## The densities of states near the Fermi level of crystals that contain carbon

For 11 crystals that contain carbon, the densities of states near the Fermi level were calculated with r2SCAN, using the unnamed plane-wave code, and are collected in the table below. The geometry of each crystal was taken from a previous relaxation with LDA. Unlike the other columns, the mean atomic mass comes from the formula alone and was not calculated.

```json
[
  {"crystal": "Si5Ge2C3 (Imm2)", "DOS within 0.2 eV of the Fermi level (states/eV per atom)": 0.16, "mean atomic mass (u)": 32},
  {"crystal": "Ti5Al2C3 (R-3m)", "DOS within 0.2 eV of the Fermi level (states/eV per atom)": 0.28, "mean atomic mass (u)": 33},
  {"crystal": "Ti4VCrC4 (C2/m)", "DOS within 0.2 eV of the Fermi level (states/eV per atom)": 0.58, "mean atomic mass (u)": 34},
  {"crystal": "Ti3NbC4 (P-43m)", "DOS within 0.2 eV of the Fermi level (states/eV per atom)": 0.39, "mean atomic mass (u)": 36},
  {"crystal": "Nb2CN (R-3m)", "DOS within 0.2 eV of the Fermi level (states/eV per atom)": 0.29, "mean atomic mass (u)": 53},
  {"crystal": "VWCN (Pmn2_1)", "DOS within 0.2 eV of the Fermi level (states/eV per atom)": 0.12, "mean atomic mass (u)": 65},
  {"crystal": "Nb3Ge2Sn2C3 (R3m)", "DOS within 0.2 eV of the Fermi level (states/eV per atom)": 0.66, "mean atomic mass (u)": 70},
  {"crystal": "NbWCN (Pmn2_1)", "DOS within 0.2 eV of the Fermi level (states/eV per atom)": 0.11, "mean atomic mass (u)": 76},
  {"crystal": "RuWCN (Pmn2_1)", "DOS within 0.2 eV of the Fermi level (states/eV per atom)": 0.39, "mean atomic mass (u)": 78},
  {"crystal": "TaWCN (Pmn2_1)", "DOS within 0.2 eV of the Fermi level (states/eV per atom)": 0.07, "mean atomic mass (u)": 98},
  {"crystal": "Hf2Sn2Pb3C3 (R3m)", "DOS within 0.2 eV of the Fermi level (states/eV per atom)": 0.45, "mean atomic mass (u)": 125}
]
```

Of the crystals in the table, Nb3Ge2Sn2C3 has the highest density of states near the Fermi level (0.66 states/eV per atom) and TaWCN has the lowest density of states near the Fermi level (0.07 states/eV per atom). In this table, the mean atomic mass and the density of states near the Fermi level show no clear relation to each other. Consider VWCN 0.12 states/eV per atom, NbWCN 0.11 states/eV per atom, TaWCN 0.07 states/eV per atom. Replacing one element with the next one down its group lowers the density of states near the Fermi level at every step. Among the crystals, 4 contain tungsten. Their mean density of states near the Fermi level is 0.17 states/eV per atom, while the other crystals have a mean of 0.40 states/eV per atom.